# Crystals of three elements compared by formation energy and minimum optical phonon frequency

This table gathers the formation energy and minimum optical phonon frequency of 8 crystals of three elements, all computed at the PET-OMat-S level with UPET.

```
crystal   structure  formation energy (eV/atom)  min. optical phonon at Γ (cm⁻¹)
V2AlFe3      P4/mmm                       −0.29                           136.49
CaMg2Al2         Cm                       −0.07                            95.37
PdRuSi4        R-3m                       −0.28                            59.31
In2SbAs         R3m                       −0.15                            33.11
NaAg3Cl4      P-43m                       −0.92                            23.51
Ni6SbS2        I4mm                       −0.22                           −72.04
Ga7Sb6N         R3m                        0.02                           −92.35
GePbBr4        C2/m                       −0.77                           −93.06
```

The formation energy does not appear to follow the minimum optical phonon frequency in any recognisable way here. The formation energy ranges from −0.92 eV/atom for NaAg3Cl4 to 0.02 eV/atom for Ga7Sb6N. The phonon frequencies in the table follow the usual convention, in which an imaginary frequency is written as a negative number. Any such value signals that the structure cannot remain stable in this form.